Calculated transverse speed of sound, Poisson's ratio, density and shear modulus of crystals that contain tantalum

Listed below are 11 crystals that contain tantalum with their transverse speed of sound, Poisson's ratio, density and shear modulus. All values were computed with MACE-MPA-0 using MACE.

```
crystal      structure  transverse speed of sound (km/s)  Poisson's ratio  density (g/cm³)  shear modulus (GPa)
HfTaCo4Ge4        Cmmm                             2.318             0.37            10.40                 55.9
TiTaW2          P4/mmm                             2.055             0.36            14.93                 63.1
Ta3Pd            Pm-3n                             2.141             0.35            15.82                 72.5
TiTa2SiC4         P3m1                             2.804             0.34             7.78                 61.1
TiTa2VC2          P3m1                             2.720             0.34            10.35                 76.6
Li5TaSe5          C2/m                             1.931             0.29             4.32                 16.1
ZrTaNbN3            Cm                             3.972             0.28            10.03                158.2
TaNb3Al4O16       Immm                             4.388             0.28             5.34                102.8
TaNb3C4          Pm-3m                             4.510             0.27             9.27                188.7
K2TaVO6           Amm2                             3.041             0.27             5.22                 48.3
HfTaMoC3         P-3m1                             3.998             0.26            12.04                192.4
```

A higher Poisson's ratio generally goes with a lower transverse speed of sound. HfTaCo4Ge4 and Li5TaSe5 depart from this. HfTaCo4Ge4 has the higher Poisson's ratio (0.37 against 0.29), yet its transverse speed of sound is higher (2.318 km/s against 1.931 km/s). Another case concerns TaNb3Al4O16 and K2TaVO6. The Poisson's ratio is higher for TaNb3Al4O16 (0.28 versus 0.27), and yet the transverse speed of sound of TaNb3Al4O16 (4.388 km/s) is higher than that of K2TaVO6 (3.041 km/s). No crystal in the table exceeds the Poisson's ratio of HfTaCo4Ge4, which is 0.37. None falls below that of HfTaMoC3, which is 0.26. Crystals that contain titanium, 3 in number, show a mean Poisson's ratio of 0.35, while the others show 0.30.